**Results for crystals that contain sulfur: density and minimum direct gap**

The table below lists the density and minimum direct gap of 13 crystals that contain sulfur, calculated with revPBE in GPAW. The mean atomic mass requires no calculation, since it is determined by the formula alone.

| crystal | structure | density (g/cm³) | minimum direct gap (eV) | mean atomic mass (u) |
|---|---|---|---|---|
| MgAl2S4 | spinel | 2.505 | 2.7 | 30 |
| ZnAl2S4 | spinel | 3.133 | 2.5 | 35 |
| Al2CdS4 | spinel | 3.445 | 2.5 | 42 |
| CaBe2CS | P3m1 | 2.555 | 2.2 | 20 |
| MgZn2SeS2 | P3m1 | 3.611 | 1.6 | 50 |
| BiHS | P4/nmm | 7.696 | 1.5 | 81 |
| MgPb2SeS2 | Immm | 6.305 | 1.4 | 97 |
| KNbS3 | R3m | 3.021 | 1.4 | 46 |
| NaNbS2 | P6_3/mmc | 4.050 | 1.4 | 45 |
| MgGeSeS | R3m | 4.059 | 1.2 | 52 |
| MgPbSeS | R3m | 5.829 | 1.2 | 86 |
| MgSnSeS | R3m | 4.459 | 0.8 | 64 |
| Mg3SO2 | P-3m1 | 3.035 | 0.6 | 23 |

With 7.696 g/cm³, the density of BiHS is the highest in the table. That of MgAl2S4, 2.505 g/cm³, is the lowest. For most pairs of crystals, the one with the higher density also has the higher mean atomic mass. One counterexample is ZnAl2S4, whose density of 3.133 g/cm³ is higher than that of KNbS3 (3.021 g/cm³). Its mean atomic mass of 35 u is nevertheless lower than the 46 u found for KNbS3. KNbS3 has heavier atoms than ZnAl2S4, yet it is less dense. Its volume per atom is 25.1 Å³ against 18.7 Å³, and this accounts for the difference. Averaged over the 3 crystals that contain aluminium, the density is 3.028 g/cm³. For the remaining crystals the mean is 4.462 g/cm³.